Below, 10 crystals with the bcc structure are listed together with their density, Fermi velocity and lattice parameter a. All values were computed in VASP 6.6.1 with TPSS.

```
crystal  density (g/cm³)  mean Fermi velocity (×10⁵ m/s)  a (Å)
Sn                 7.356                          14.818  3.770
Au                18.658                          14.124  3.274
Na                 1.008                          10.667  4.231
Li                 0.559                           8.568  3.454
W                 19.093                           8.131  3.175
K                  0.845                           8.016  5.356
Mo                10.170                           7.963  3.153
Nb                 8.637                           5.655  3.293
Cr                 7.726                           5.459  2.817
Sr                 2.710                           2.747  4.753
```

No crystal in the table exceeds the Fermi velocity of Sn (14.818 ×10⁵ m/s), and none falls below that of Sr (2.747 ×10⁵ m/s). Neither a rising nor a falling trend of the lattice parameter a with the Fermi velocity can be identified in these data. Although the Fermi velocity of W, 8.131 ×10⁵ m/s, is almost equal to that of K, 8.016 ×10⁵ m/s, their lattice parameters a differ clearly, at 3.175 Å and 5.356 Å.